Calculations with PBE, performed in VASP, provide the mean nearest-neighbour distance and density of states near the Fermi level of the 13 films that contain ruthenium gathered in the following table.

| crystal | crystal structure | film | mean nearest-neighbour distance (Å) | DOS within 0.2 eV of the Fermi level (states/eV per atom) |
|---|---|---|---|---|
| Ru2AsP(010) | Pmc2_1 | 19.4 Å | 2.30 | 0.546 |
| Co2PtRuSi4(100) | – | 9 Å, Pt at the surface | 2.33 | 0.622 |
| Co2IrRuSi4(001) | – | 9 Å, Ru at the surface | 2.34 | 0.509 |
| Ni2Ru2SiGe(11-20) | P3m1 | 4.1 Å | 2.42 | 1.187 |
| Co3Ru2(111) | – | 10 Å, Ru at the surface | 2.44 | 1.411 |
| IrRu(110) | P4/mmm | 3.8 Å | 2.57 | 1.901 |
| AlCu2Ru2(001) | – | 7 Å, Cu at the surface | 2.59 | 1.117 |
| RhRu3(010) | Pmmn | 6.5 Å | 2.60 | 1.408 |
| ScTiRu2(110) | – | 9 Å, Ti at the surface | 2.61 | 0.860 |
| Mg3Ru2(001) | P4_132 | 3.5 Å | 2.63 | 1.019 |
| Hf2NiRu(110) | P4/mmm | 6.8 Å | 2.70 | 0.760 |
| ScRu(110) | – | 9 Å, Sc at the surface | 2.72 | 0.924 |
| HfRu(110) | CsCl type | 9.2 Å | 2.73 | 0.604 |

The mean nearest-neighbour distance does not follow the density of states near the Fermi level in any recognizable way across these crystals. The highest density of states near the Fermi level in the table belongs to IrRu(110) (1.901 states/eV per atom), and the lowest to Co2IrRuSi4(001) (0.509 states/eV per atom).